Listed here are 6 crystals of space group Fm-3m together with their formation energy and Debye temperature. The values come from SevenNet-l3i5+D3(BJ) calculations run in SevenNet 0.13.0.

| crystal | formation energy (eV/atom) | elastic Debye temperature (K) |
|---|---|---|
| Ba2HfTiSe6 | -1.534 | 225 |
| Ba2SnPbO6 | -2.043 | 424 |
| HfTiPb2O6 | -2.482 | 407 |
| Ba2TiPbO6 | -2.488 | 452 |
| Ba2TaGaO6 | -2.811 | 464 |
| SrHf2PbO6 | -3.033 | 444 |

In most cases, a crystal whose formation energy is higher has a lower Debye temperature. The trend does not hold for Ba2SnPbO6 and HfTiPb2O6. Although Ba2SnPbO6 has a higher formation energy (-2.043 eV/atom versus -2.482 eV/atom), its Debye temperature is higher, at 424 K compared with 407 K.

At -1.534 eV/atom, the formation energy of Ba2HfTiSe6 is the highest in the set. At the other end is SrHf2PbO6, with -3.033 eV/atom. The mean formation energy is -2.168 eV/atom among the 3 crystals that contain titanium and -2.629 eV/atom among those that do not.

Whether every crystal here can be made is beyond what these calculations show. Some of them exist only on paper.